Computed minimum direct gaps for crystals that contain tellurium

Using VASP 6.6.1 and HSE06, we obtained the minimum direct gaps of 12 crystals that contain tellurium, listed in the table that follows. The crystal structures had been relaxed with PBE+D3(BJ) before these calculations. The mean atomic mass needs no calculation beyond the formula of each crystal.

| crystal | mean atomic mass (u) | minimum direct gap (eV) |
|---|---|---|
| WMoTe2Se2 (Pm) | 115 | 1.6 |
| Mo4Te2Se3S3 (Pm) | 81 | 1.5 |
| CdPTe3 (C2/m) | 105 | 1.3 |
| GaTe (P-6m2) | 99 | 1.1 |
| GaInTe2 (P-6m2) | 110 | 1.0 |
| ScBiTe2S (R3m) | 108 | 0.9 |
| GaInTe2 (P-3m1) | 110 | 0.8 |
| InTe (R3m) | 121 | 0.8 |
| Bi2Te2Se (R3m) | 150 | 0.7 |
| Bi4TeSe4O (Cm) | 130 | 0.6 |
| BiSbTe3 (R3m) | 143 | 0.3 |
| Bi2Sb2Te5Se (Pm) | 138 | 0.3 |

Splitting the table, we find a mean minimum direct gap of 0.6 eV for the 5 crystals that contain bismuth and of 1.2 eV for all others. Broadly, where the mean atomic mass is higher, the minimum direct gap is smaller. One exception is given by WMoTe2Se2 and GaTe: the mean atomic mass is higher for WMoTe2Se2 (115 u) than for GaTe (99 u), while the minimum direct gap is larger for WMoTe2Se2 (1.6 eV) than for GaTe (1.1 eV).